The table below lists the distance to the site's neighbours and change in volume per atom of 11 point defects in crystals that contain silicon, calculated with PBE in the unnamed plane-wave code.

```
crystal   crystal structure                      defect  mean distance to neighbours (Å)  change in volume (%)
SiGe11                   Cm  Sb-doped, cell of 24 atoms                           2.6727                  3.32
Ni3PtSi4                 Pm                    16.7% Pd                           2.6180                  2.89
Si7SnC8                 R3m                     12.5% B                           2.0248                  2.57
SiGe2Pb                 R3m  Sb-doped, cell of 28 atoms                           2.8088                  2.45
Pt3IrSi4                 Pm                    16.7% Ga                           2.7213                  1.41
CoNi3Si4                 R3                    12.5% Al                           2.5955                  0.81
CoSi                  P2_13  Mn-doped, cell of 32 atoms                           2.5451                  0.53
TiSi                   Pnma                    6.25% Nb                           2.6518                  0.23
Ru2SiGe                P2_1  Rh-doped, cell of 32 atoms                           2.7591                  0.10
ZrSi2                  Fddd  Ni-doped, cell of 36 atoms                           2.9500                 -0.03
NiPtSi2              Pmn2_1                      25% Fe                           2.5672                 -0.66
```

Ni-doped ZrSi2 has the largest distance to the site's neighbours, 2.9500 Å, and Si7SnC8 with 12.5% B the smallest, 2.0248 Å. The change in volume per atom does not follow the distance to the site's neighbours in any clear way here. For Ni3PtSi4 with 16.7% Pd the distance to the site's neighbours is 2.6180 Å and the change in volume per atom 2.89 %. For CoNi3Si4 with 12.5% Al these are 2.5955 Å and 0.81 %: nearly the same distance to the site's neighbours, clearly different change in volume per atom.